**The formation energy and density of states near the Fermi level of crystals of space group R-3m**

For this report I calculated the formation energy and density of states near the Fermi level of 9 crystals of space group R-3m, using PBE in VASP, and the results are gathered in the table below.

```
crystal,formation energy (eV/atom),DOS within 0.2 eV of the Fermi level (states/eV per atom)
HfTaO4,-2.8666,0.880
V2N,-0.8433,0.840
Ti4C3,-0.5533,0.778
Li2Zn4NiPt,-0.3996,0.344
Mo2N,-0.2578,0.585
Pd3Pb2As,-0.2492,0.356
In2Te3,-0.2441,0.293
SrAg4Bi2,-0.2128,0.169
Ag2SeS,0.0338,0.553
```

On the whole, crystals with a higher formation energy have a lower density of states near the Fermi level, although the pattern is not perfect. Ag2SeS goes against this. Its formation energy is higher than that of Li2Zn4NiPt (0.0338 eV/atom against -0.3996 eV/atom), yet its density of states near the Fermi level is higher (0.553 states/eV per atom against 0.344 states/eV per atom). The density of states near the Fermi level ranges from 0.169 states/eV per atom for SrAg4Bi2 up to 0.880 states/eV per atom for HfTaO4.